We calculated the work function, surface energy, density of states near the Fermi level and mean nearest-neighbour distance of 9 films that contain carbon with PBE, using Quantum ESPRESSO 7.5. The results are collected in the table.

| crystal | crystal structure | film | work function (eV) | surface energy (J/m²) | DOS within 0.2 eV of the Fermi level (states/eV per atom) | mean nearest-neighbour distance (Å) |
|---|---|---|---|---|---|---|
| Nb2MoCN2(11-20) | P-6m2 | 5.9 Å | 4.09 | 2.58 | 0.653 | 2.10 |
| ScVC2(11-20) | R-3m | 7.7 Å | 3.83 | 2.53 | 0.409 | 2.06 |
| TiTaAlC(11-20) | R3m | 6.1 Å | 3.54 | 2.53 | 0.692 | 2.26 |
| Hf5CN4(110) | I4/m | 20.4 Å | 2.65 | 2.04 | 0.297 | 2.22 |
| Nb3VC2N2(11-20) | P-6m2 | 7.3 Å | 3.48 | 1.63 | 0.480 | 2.04 |
| Al2CS(11-20) | R-3m | 4.8 Å | 4.05 | 1.58 | 0.257 | 2.04 |
| MoSi2C3(010) | Imm2 | 9.7 Å | 5.21 | 1.51 | 0.355 | 1.85 |
| ZrTa2C3(010) | Pmmn | 9.1 Å | 3.44 | 1.41 | 0.220 | 2.18 |
| Fe3C2(110) | I4/mmm | 8.0 Å | 4.87 | 0.62 | 0.697 | 1.88 |

No crystal in the table exceeds the mean nearest-neighbour distance of TiTaAlC(11-20), which is 2.26 Å, and none falls below that of MoSi2C3(010), which is 1.85 Å. In most cases, the crystals with a larger work function are those with a smaller mean nearest-neighbour distance. The tendency does not hold for Nb2MoCN2(11-20) and Nb3VC2N2(11-20). With 4.09 eV against 3.48 eV, Nb2MoCN2(11-20) has the larger work function, but with 2.10 Å against 2.04 Å, its mean nearest-neighbour distance is larger.